## Calculated band gaps for crystals that contain nitrogen

Here we look at 9 crystals that contain nitrogen. The table shows their band gaps. We calculated these values with vdW-DF-C09, using SIESTA. Keep in mind how the structures were prepared. They were relaxed earlier with r2SCAN+D3(BJ). The column with the mean atomic mass needs no calculation. You can get it from the formula alone.

| crystal | structure | mean atomic mass (u) | band gap (eV) |
|---|---|---|---|
| SnH4N2F2 | C2/m | 20.97 | 3.280 |
| AlB5AsN5 | Cm | 18.83 | 0.000 |
| CuPbH12N2O6 | P-1 | 18.49 | 0.577 |
| ScB3N4 | Imm2 | 16.68 | 0.000 |
| CuSnH12N2O6 | P-1 | 14.47 | 0.575 |
| AlB3N4 | Imm2 | 14.43 | 2.376 |
| AlB7N8 | Cm | 13.42 | 1.704 |
| CuGeH12N2O6 | P-1 | 12.38 | 0.513 |
| CuSiH12N2O6 | P-1 | 10.35 | 0.458 |

Does the mean atomic mass depend on the band gap here? The table gives no clear sign of it.

One caution applies here. Some of these crystals exist only on paper. Calculations of this kind do not tell us whether all of them can be made.